The table lists the maximum zone-centre phonon frequency without LO shift, density and formation energy of 11 crystals that contain nickel, calculated with PET-OMat-S in UPET.

```
crystal,"max. phonon at Γ, no LO shift (cm⁻¹)",density (g/cm³),formation energy (eV/atom)
VNi3Si8 (Cmmm),414.5,4.527,-0.235
NiIr2RuSi8 (Cm),374.6,7.098,-0.418
Al2CoNi (R3m),371.3,5.546,-0.103
Al2CoNi (Pmm2),363.3,5.746,-0.360
Ni3Si (Cu3Au type),319.2,7.908,-0.448
Fe6CoNi (P4/mmm),297.0,8.148,-0.006
Zn4GaNi5 (P4/m),244.9,8.583,-0.276
TiNiIrRu (P4mm),243.4,12.015,-0.195
Ga2NiPt (P4/mmm),211.5,11.766,-0.402
MnInNiPd (F-43m),190.1,9.113,-0.217
NiCuTe2 (R-3m),181.4,7.993,-0.040
```

The data show a general trend of density falling with increasing maximum zone-centre phonon frequency without LO shift. Compared with NiCuTe2, TiNiIrRu has a higher maximum zone-centre phonon frequency without LO shift (243.4 cm⁻¹ against 181.4 cm⁻¹), while its density is higher (12.015 g/cm³ against 7.993 g/cm³). The highest maximum zone-centre phonon frequency without LO shift is found for VNi3Si8, the lowest maximum zone-centre phonon frequency without LO shift for NiCuTe2. Despite similar maximum zone-centre phonon frequency without LO shift (244.9 cm⁻¹ for Zn4GaNi5, 243.4 cm⁻¹ for TiNiIrRu), the density differs markedly: 8.583 g/cm³ against 12.015 g/cm³.